Here are 11 crystals that contain arsenic. The columns show effective hole mass and effective electron mass. These are calculated values. The method is PW91, and the program is SIESTA. These calculations used fixed structures. They had been relaxed earlier with PBEsol. The mean atomic mass is known from the formula alone. The calculations do not produce it.

| crystal | hole mass (mₑ) | mean atomic mass (u) | electron mass (mₑ) |
|---|---|---|---|
| Ca4AsPO (I4mm) | 0.4 | 40.3 | 0.269 |
| Al2GaIn2As5 (Cm) | 0.1 | 72.8 | 0.052 |
| AlGa2As3 (P3m1) | 0.1 | 65.2 | 0.061 |
| Al4GaInSb2As4 (Cm) | 0.3 | 69.6 | 0.084 |
| AlGa4AsP4 (Imm2) | 0.2 | 50.5 | 0.317 |
| Ca4AsPO (P4/mmm) | 0.4 | 40.3 | 0.268 |
| AlGa5As6 (P3m1) | 0.1 | 68.8 | 0.043 |
| Al5GaAs6 (P3m1) | 0.3 | 54.5 | 0.121 |
| KAsO2 (R-3m) | 2.0 | 36.5 | 0.353 |
| Ca4As2O (I4/mmm) | 0.3 | 46.6 | 0.255 |
| Ca3AsN (Pnma) | 0.3 | 41.8 | 0.330 |

- Compare the effective electron mass with the mean atomic mass. Crystals with a larger effective electron mass mostly have a lower mean atomic mass. This is a tendency, not a rule.
- An exception is AlGa4AsP4 compared with Ca4AsPO (P4/mmm). Its effective electron mass is larger: 0.317 mₑ versus 0.268 mₑ. Its mean atomic mass is higher: 50.5 u versus 40.3 u.
- Among these crystals, KAsO2 has the largest effective electron mass. AlGa5As6 has the smallest one.